Here we look at 9 crystals that contain cadmium. Their effective electron mass and band gap were calculated with PBEsol, using GPAW, and are given in the table. Unlike the other columns, the mean atomic mass is taken from the formula and not from the calculations. Calculations like these do not tell us whether all of these crystals can actually be made, and some of them exist only on paper.

| crystal | structure | mean atomic mass (u) | electron mass (mₑ) | band gap (eV) |
|---|---|---|---|---|
| Mg2Cd2Te3Se | Fmm2 | 91.9 | 0.119 | 1.317 |
| ZnCd3Se4 | P3m1 | 89.8 | 0.062 | 0.568 |
| Cs2MgCdBr6 | P-3m1 | 88.2 | 0.407 | 3.242 |
| RbCdBr3 | cubic perovskite | 87.5 | 0.150 | 0.694 |
| Mg2Cd2HgSe4S | Pm | 82.2 | 0.081 | 0.490 |
| ZnCd2Br4F2 | Pmmm | 72.0 | 0.268 | 1.618 |
| Mg5Cd3Se8 | P222 | 68.2 | 0.148 | 1.659 |
| ZnCd2Sn3O6 | Cm | 61.9 | 0.191 | 1.061 |
| Sr2CdWO6 | Fm-3m | 56.7 | 2.146 | 2.889 |

The effective electron mass ranges from 0.062 mₑ for ZnCd3Se4 up to 2.146 mₑ for Sr2CdWO6. When we compare the effective electron mass with the band gap, we see that a larger effective electron mass usually comes with a larger band gap. RbCdBr3 and Mg2Cd2Te3Se depart from this pattern. The effective electron mass is larger for RbCdBr3 (0.150 mₑ) than for Mg2Cd2Te3Se (0.119 mₑ), yet the band gap of RbCdBr3, at 0.694 eV, is smaller than the 1.317 eV found for Mg2Cd2Te3Se.